## Data brief: maximum shift of a host atom, maximum gap near the Fermi level and outward shift of the neighbours of point defects in crystals that contain nitrogen

The maximum shift of a host atom, maximum gap near the Fermi level and outward shift of the neighbours of 10 point defects in crystals that contain nitrogen were computed at the LDA level with Quantum ESPRESSO 7.5. The table below gives the results.

| crystal | crystal structure | defect | max. shift of a host atom (Å) | max. gap near the Fermi level (eV) | mean outward shift of neighbours (Å) |
|---|---|---|---|---|---|
| Si5GeN8 | Pm | Si vacancy (site 4 of 5), cell of 27 atoms | 0.816 | 3.765 | 0.43 |
| Ge2SiN4 | Pm | Si vacancy (site 2 of 2), cell of 27 atoms | 0.879 | 2.548 | 0.40 |
| ZrSi5N8 | I-4 | Zr-on-Si antisite (site 1 of 2), cell of 28 atoms | 0.444 | 2.350 | 0.26 |
| ZrGe5N8 | R-3m | Zr-on-Ge antisite (4-fold site), cell of 28 atoms | 0.188 | 1.561 | 0.12 |
| Y2Sc3N5 | C2/m | N vacancy (next to 2 Sc and 4 Y), cell of 29 atoms | 0.119 | 0.242 | 0.07 |
| Ge3N4 | P6_3/m | Ge vacancy, cell of 27 atoms | 0.200 | 1.659 | 0.01 |
| ScAlN2 | R-3m | Al-on-Sc antisite, +2% biaxial strain in the (0001) plane, cell of 32 atoms | 0.081 | 0.637 | -0.06 |
| Sc2AlN3 | C2/m | Al-on-Sc antisite (site 1 of 2), cell of 36 atoms | 0.092 | 0.324 | -0.07 |
| Si3N4 | P31c | N vacancy (site 3 of 4), cell of 27 atoms | 0.229 | 1.355 | -0.08 |
| Si2GeN4 | P2_1/m | N vacancy (site 2 of 4), cell of 27 atoms | 0.338 | 1.238 | -0.11 |

A larger maximum shift of a host atom tended to go with a larger maximum gap near the Fermi level. The N vacancy in Y2Sc3N5 and the Al-on-Sc antisite in ScAlN2 went against this tendency. The N vacancy in Y2Sc3N5 had the larger maximum shift of a host atom (0.119 Å against 0.081 Å), yet its maximum gap near the Fermi level (0.242 eV) was smaller than that of the Al-on-Sc antisite in ScAlN2 (0.637 eV).